Computed surface energy and work function for a set of films that contain sulfur

Calculations with PBE in GPAW 26.7.0 supply the surface energy and work function of the 10 films that contain sulfur gathered in the following table.

| crystal | crystal structure | film | surface energy (J/m²) | work function (eV) |
|---|---|---|---|---|
| ReTeS(001) | F-43m | 15.3 Å | 0.5 | 4.718 |
| TeS3(111) | Im-3m | 4.8 Å | 0.0 | 5.877 |
| TaS(11-20) | WC type | 4.9 Å | 0.9 | 3.685 |
| NaNbS2(10-10) | P6_3/mmc | 14.8 Å | 1.2 | 4.169 |
| Ru2Sb2TeS(001) | P2_1 | 6.0 Å | 1.4 | 4.028 |
| Ni2SeS(11-20) | P-6m2 | 5.4 Å | 0.4 | 5.014 |
| PbSnS2(11-20) | R-3m | 6.3 Å | 0.5 | 3.959 |
| Hf2P2S(10-11) | P-3m1 | 12.4 Å | −0.3 | 4.842 |
| NiS(10-10) | NiAs type | 6.0 Å | 0.3 | 5.392 |
| ZrS(11-20) | WC type | 5.2 Å | 1.5 | 3.598 |

Of the crystals listed, TeS3(111) has the largest work function, 5.877 eV, and ZrS(11-20) the smallest, 3.598 eV. In general, a higher surface energy goes with a smaller work function, though not in every case. Against this tendency, NaNbS2(10-10) has a higher surface energy than PbSnS2(11-20) (1.2 J/m² against 0.5 J/m²) but a larger work function (4.169 eV against 3.959 eV).